Maximum zone-centre phonon frequency without LO shift and mean nearest-neighbour distance of crystals of space group Amm2

The maximum zone-centre phonon frequency without LO shift and mean nearest-neighbour distance of 21 crystals of space group Amm2 were calculated with MACE-MPA-0, using MACE, and are collected in the table.

| crystal | max. phonon at Γ, no LO shift (cm⁻¹) | mean nearest-neighbour distance (Å) |
|---|---|---|
| GaIn3P4 | 333 | 2.49 |
| Hf2Ga3Au3 | 163 | 2.81 |
| WSnO5 | 838 | 1.93 |
| Al2Ni2CuAg | 355 | 2.46 |
| PdPt3Ir2Si3 | 420 | 2.40 |
| Sr2ScTaO6 | 786 | 2.13 |
| BaTi2SnO6 | 640 | 2.00 |
| YbZrSi2 | 353 | 2.64 |
| Mn2Fe3Ni3Pt4 | 228 | 2.62 |
| CaNb2PbO6 | 541 | 2.15 |
| TiGeO3 | 621 | 1.86 |
| Co3Pd2PtSi3 | 352 | 2.34 |
| Ni5CuSb2 | 214 | 2.56 |
| TiAl4W | 342 | 2.67 |
| Pd5PtGe3 | 232 | 2.54 |
| SrNd4PbO8 | 518 | 2.37 |
| KScZr2O6 | 772 | 2.11 |
| NaScZr2O6 | 796 | 2.05 |
| NiIrSi | 407 | 2.34 |
| Co3Pd2MoSi3 | 357 | 2.35 |
| BaCaHf2O6 | 785 | 2.17 |

For the majority of entries, a larger mean nearest-neighbour distance is accompanied by a lower maximum zone-centre phonon frequency without LO shift. Sr2ScTaO6 and TiGeO3 run counter to this trend. The mean nearest-neighbour distance is 2.13 Å for Sr2ScTaO6 and 1.86 Å for TiGeO3, whereas the maximum zone-centre phonon frequency without LO shift is 786 cm⁻¹ and 621 cm⁻¹, so that the maximum zone-centre phonon frequency without LO shift of Sr2ScTaO6 is higher despite its larger mean nearest-neighbour distance.

A similar departure occurs for PdPt3Ir2Si3 and Co3Pd2PtSi3. Although PdPt3Ir2Si3 has the larger mean nearest-neighbour distance (2.40 Å, compared with 2.34 Å for Co3Pd2PtSi3), the maximum zone-centre phonon frequency without LO shift of PdPt3Ir2Si3 is higher, at 420 cm⁻¹ against 352 cm⁻¹. A mean maximum zone-centre phonon frequency without LO shift of 700 cm⁻¹ is found for the 9 crystals that contain oxygen, against 313 cm⁻¹ for the rest. The maximum zone-centre phonon frequency without LO shift of WSnO5, 838 cm⁻¹, is the highest maximum zone-centre phonon frequency without LO shift in the set. At the other end lies Hf2Ga3Au3, with 163 cm⁻¹.